## Computed mean nearest-neighbour distance and surface energy across films with (001) faces that contain silicon

For 15 films with (001) faces that contain silicon, the mean nearest-neighbour distance and surface energy were calculated with PET-OMAD-S using UPET 0.3.1, and the table gives the results.

```
crystal,crystal structure,film,mean nearest-neighbour distance (Å),surface energy (J/m²)
HfSi(001),Pnma,5.2 Å,2.542,2.3
WSiGe(001),C2/m,12.1 Å,2.590,1.6
TiTaSi4(001),P2/c,4.1 Å,2.433,2.5
SrCaSi(001),Pnma,9.1 Å,2.999,0.6
HfMo2Si6(001),C222,6.5 Å,2.537,2.1
TiSiGe(001),C2/c,10.8 Å,2.526,1.8
TiSi(001),Pnma,10.0 Å,2.455,2.5
Ta2WSi6(001),C222,19.7 Å,2.546,2.2
TiSi2(001),Cmcm,3.6 Å,2.450,1.9
CaSi(001),Cmcm,9.7 Å,2.718,0.9
Si(001),I4_1/amd,12.4 Å,2.433,1.1
WMo2Si6(001),C222,19.6 Å,2.517,1.8
MoSi2(001),I4/mmm,11.7 Å,2.549,2.4
PdSi(001),Pmmn,10.0 Å,2.422,1.2
ZrPtSi(001),Pnma,15.2 Å,2.550,2.4
```

Sorting by the surface energy leaves the mean nearest-neighbour distance without a clear pattern. Of all entries, SrCaSi(001) reaches the largest mean nearest-neighbour distance (2.999 Å) and PdSi(001) the smallest (2.422 Å).